Numerical experiment: band gap and surface energy of films that contain potassium

The table lists the band gap and surface energy of 8 films that contain potassium, all calculated with PBE in ABINIT.

```
crystal	crystal structure	film	band gap (eV)	surface energy (J/m²)
KBr(001)	rock salt	6.7 Å	4.3	0.10
KI(110)	CsCl type	6.1 Å	3.1	0.11
KF(001)	rock salt	16.3 Å	5.2	0.18
KCl(110)	CsCl type	13.6 Å	4.2	0.18
KTl2Bi(110)	Heusler	11.5 Å	0.0	0.23
K3I2Br(10-10)	P-3m1	17.2 Å	3.2	0.23
KAu2(10-10)	P6_3/mmc	15.0 Å	0.0	0.32
K5AuSb2(10-10)	R-3m	6.9 Å	0.0	0.34
```

Sorting the table by band gap shows the surface energy decreasing for the most part. The tendency fails for KF(001) relative to KI(110): the band gap is larger for KF(001) (5.2 eV, as against 3.1 eV), whereas the surface energy is higher (0.18 J/m², as against 0.11 J/m²).